For 7 iron-doped crystals, we collect here the maximum atomic spin moment and gap between filled and empty levels as obtained from PBE calculations carried out in CP2K. Structural relaxation had been carried out beforehand with PBE+D3(BJ), and these structures were used without change.

```
crystal  crystal structure                                                                 defect  max. spin moment of an atom (μB)  gap between filled and empty levels (eV)
WMoTeS3               P3m1                                             Fe-doped, cell of 24 atoms                              0.00                                      0.00
WMoSeS3               P3m1                                             Fe-doped, cell of 24 atoms                              1.92                                      0.00
WMoS4                P-6m2                                             Fe-doped, cell of 24 atoms                              1.92                                      0.00
WMo3S8                Imm2                                             Fe-doped, cell of 24 atoms                              1.93                                      0.02
WS2               P6_3/mmc                                             Fe-doped, cell of 24 atoms                              1.90                                      0.04
MoS2              P6_3/mmc  Fe-doped, +0.75% biaxial strain in the (0001) plane, cell of 24 atoms                              1.96                                      0.06
WMoSe4               P-6m2   Fe-doped, −1.6% biaxial strain in the (0001) plane, cell of 24 atoms                              2.08                                      0.06
```

In most cases, a crystal with a larger gap between filled and empty levels than another also has a larger maximum atomic spin moment. An example of an exception is provided by Fe-doped WS2 and Fe-doped WMoSeS3. The gap between filled and empty levels is larger for Fe-doped WS2 (0.04 eV) than for Fe-doped WMoSeS3 (0.00 eV), but the maximum atomic spin moment is smaller for Fe-doped WS2, at 1.90 μB against 1.92 μB. At one end of the range stands Fe-doped WMoSe4, with a maximum atomic spin moment of 2.08 μB, and at the other Fe-doped WMoTeS3, with 0.00 μB.